The net spin moment per atom and density below were calculated for 8 crystals of space group I4/mmm that contain germanium with PBE, using VASP.

| crystal | net moment per atom (μB) | density (g/cm³) |
|---|---|---|
| EuZn2Ge2 | 1.4 | 7.090 |
| EuCo2Ge2 | 1.4 | 8.241 |
| EuNi2Ge2 | 1.4 | 8.008 |
| DyFe2Ge2 | 1.2 | 8.582 |
| TmFe2Ge2 | 0.7 | 8.711 |
| NdNi2Ge2 | 0.7 | 7.897 |
| ZnFeRuGe | 0.4 | 9.219 |
| Ru2Ge3 | 0.2 | 9.359 |

By and large, the crystals with the larger net spin moment per atom are those with the lower density. Compare EuCo2Ge2 with NdNi2Ge2. With 1.4 μB, EuCo2Ge2 has the larger net spin moment per atom (against 0.7 μB), yet its density of 8.241 g/cm³ is higher than the 7.897 g/cm³ of NdNi2Ge2.

Mean density: 7.780 g/cm³ for the 3 crystals that contain europium, 8.754 g/cm³ for the rest. The highest density belongs to Ru2Ge3 (9.359 g/cm³), the lowest to EuZn2Ge2 (7.090 g/cm³).